Below you will find 10 crystals of space group Pm-3n, together with their volume per atom and density. These numbers were calculated using VASP and PBEsol. The mean atomic mass is fixed by the formula alone, so it does not depend on the calculations.

```
crystal	mean atomic mass (u)	volume per atom (Å³)	density (g/cm³)
Ga	70	18.2	6.38
Zn	65	14.4	7.55
Mo	96	15.6	10.20
As	75	18.8	6.63
Cd	112	21.3	8.76
Ba	137	59.0	3.86
Nb	93	17.9	8.61
Ge	73	18.9	6.37
Hf	178	21.4	13.88
V	51	13.2	6.39
```

The volume per atom ranges from 13.2 Å³ for V up to 59.0 Å³ for Ba. There is a tendency here: the higher the mean atomic mass, the larger the volume per atom. It does not hold for every pair. Compared with Ge, Mo has the higher mean atomic mass (96 u against 73 u), yet its volume per atom of 15.6 Å³ is smaller than the 18.9 Å³ of Ge.